# Calculated density of states near the Fermi level and formation energy for crystals of four elements

The table below lists the density of states near the Fermi level and formation energy of 8 crystals of four elements, all calculated with PBEsol in VASP.

| crystal | structure | DOS within 0.2 eV of the Fermi level (states/eV per atom) | formation energy (eV/atom) |
|---|---|---|---|
| TiNiIr2Si4 | Pm | 0.535 | −0.47 |
| Ti2W2CN | I-4m2 | 0.753 | −0.61 |
| Bi2AsSeCl | I-4m2 | 0.117 | 0.00 |
| Tl2SnPbTe4 | C2/m | 0.601 | −0.24 |
| Co3Pd2MoSi3 | Amm2 | 0.736 | −0.52 |
| TaNb2CN2 | C2 | 0.436 | −1.02 |
| CoPdPt2Si4 | Pm | 0.276 | −0.70 |
| Ta4Fe2IrOs | R-3m | 0.829 | −0.25 |

Sorting by density of states near the Fermi level tells little about the formation energy here, as the two do not appear to be related. The density of states near the Fermi level is highest for Ta4Fe2IrOs, at 0.829 states/eV per atom, and lowest for Bi2AsSeCl, at 0.117 states/eV per atom.